### Calculated ionisation energy and net spin moment per atom for films that contain oxygen

This table gathers the ionisation energy and net spin moment per atom of 8 films that contain oxygen, all computed at the r2SCAN level with VASP 6.6.1. Relaxation of the crystal structures preceded these calculations and was carried out with PBEsol.

| crystal | crystal structure | film | ionisation energy (eV) | net moment per atom (μB) |
|---|---|---|---|---|
| Ce2SO2(0001) | – | 12 Å, S at the surface | 5.70 | 0.400 |
| VO2(001) | P4_2/mnm | 4.2 Å | 5.11 | 0.111 |
| TiVO4(100) | P-42_1m | 9.1 Å | 5.84 | 0.167 |
| MoSnO4(110) | I4_1md | 4.7 Å | 6.88 | 0.000 |
| Ba2CuP2O8(001) | – | 13 Å, O at the surface | 5.58 | 0.077 |
| Ba2CuP2Se2O6(001) | – | 13 Å, Se at the surface | 6.13 | 0.077 |
| Sm2TeO2(101) | I4/mmm | 3.8 Å | 3.68 | 2.004 |
| Ta2FeO6(100) | P4_2/mnm | 7.2 Å | 5.29 | 0.444 |

A higher ionisation energy usually goes along with a smaller net spin moment per atom, although the pattern is not strict. The trend fails for Ce2SO2(0001) against VO2(001): Ce2SO2(0001) leads in ionisation energy (5.70 eV against 5.11 eV), but its net spin moment per atom is larger (0.400 μB against 0.111 μB).